**Point defects in crystals that contain oxygen and their gap between filled and empty levels and maximum atomic spin moment**

Each row is one of 6 point defects in crystals that contain oxygen, and the columns give its gap between filled and empty levels and maximum atomic spin moment as calculated with PBEsol using VASP 6.6.1.

```
crystal	crystal structure	defect	gap between filled and empty levels (eV)	max. spin moment of an atom (μB)
WSnO4	P2_13	Ga-doped, cell of 24 atoms	0.899	0.428
Mg3Zn2O5	C2/m	Au-doped, cell of 30 atoms	0.288	0.459
HfO2	P2_1/c	Cu interstitial, cell of 25 atoms	0.019	0.183
KLaTi2O6	P4/mmm	16.7% N	0.000	0.480
CdAs2O6	P-31m	Si-doped, cell of 27 atoms	0.000	0.093
Mg2SiSnO6	R3	Fe-doped, cell of 40 atoms	0.000	1.726
```

In this table, gap between filled and empty levels and maximum atomic spin moment show no clear relation.